Computed band gaps for crystals of space group P-4m2 that contain tin

Below are 8 crystals of space group P-4m2 that contain tin. Their band gaps were calculated with PBE. The program was the unnamed code. The mean atomic mass comes from the formula alone. No calculation was needed for it.

```
crystal	band gap (eV)	mean atomic mass (u)
Si3Sn	0.2	50.7
TiSn3O8	1.8	44.3
Nb2SnSe	0.0	95.9
Si2GeSn	0.1	61.9
Ge7Sn	0.0	78.4
MgSn2N2	0.0	57.9
Ir3Sn	0.0	173.8
Ti3SnO8	2.1	32.5
```

Crystals with a larger band gap mostly have a lower mean atomic mass. An exception is Si2GeSn. Its band gap of 0.1 eV is larger than the 0.0 eV of MgSn2N2. Its mean atomic mass of 61.9 u is higher than the 57.9 u of MgSn2N2.